I ran PBE calculations in VASP for 7 crystals of four elements, and the table gives the resulting formation energy and net spin moment per atom outside the frozen 4f shells.

| crystal | structure | formation energy (eV/atom) | net moment per atom, without frozen 4f (μB) |
|---|---|---|---|
| Sm3GaFeS7 | P6_3 | −1.768 | 0.00 |
| Tb3VPdC | P2_1 | −0.045 | 0.00 |
| Er6MnSi2S14 | P3 | −1.873 | 0.22 |
| Dy2Co3Si3Sn2 | Ibam | −0.502 | 0.04 |
| Er3NiB5P2 | Cmcm | −0.466 | 0.00 |
| Pr2Mn9Cr3P7 | P-6 | −0.591 | 0.52 |
| LaTmMn2Ag4 | Cmcm | 0.045 | 0.89 |

Across these crystals, knowing the formation energy told little about the net spin moment per atom outside the frozen 4f shells. Of all the crystals in the table, LaTmMn2Ag4 came out with the highest formation energy, 0.045 eV/atom, while Er6MnSi2S14 came out with the lowest formation energy, −1.873 eV/atom.